The lattice parameter c, longitudinal speed of sound and elastic constant C33 of 12 crystals of space group P4/nmm were calculated with LDA in GPAW, and the results are collected in the following table.

```
crystal	c (Å)	longitudinal speed of sound (km/s)	C33 (GPa)
CsLiSe	7.70	3.1	37.4
NaLiSe	6.70	4.5	61.9
BaClF	7.06	4.2	75.1
NaCuSe	6.69	4.0	78.3
CaZnSbF	8.95	3.8	82.6
PbClF	7.06	3.6	84.3
CaAgTeF	9.34	4.1	84.6
CaClF	6.63	6.0	89.8
SrClF	6.80	4.9	92.1
NaCuS	6.48	5.0	96.5
LiZrSiP	9.60	7.3	155.0
TiSiSe	7.77	6.9	203.9
```

The highest longitudinal speed of sound in the table belongs to LiZrSiP (7.3 km/s), the lowest longitudinal speed of sound to CsLiSe (3.1 km/s). Elastic constant C33 and longitudinal speed of sound are positively correlated in this set: crystals whose elastic constant C33 is higher mostly have a higher longitudinal speed of sound. PbClF and NaLiSe run counter to this tendency. With 84.3 GPa, PbClF has a higher elastic constant C33 than NaLiSe with 61.9 GPa, but a lower longitudinal speed of sound: 3.6 km/s compared with 4.5 km/s. Descending the group gives CaClF 6.0 km/s, SrClF 4.9 km/s, BaClF 4.2 km/s, that is, a longitudinal speed of sound that diminishes with every step.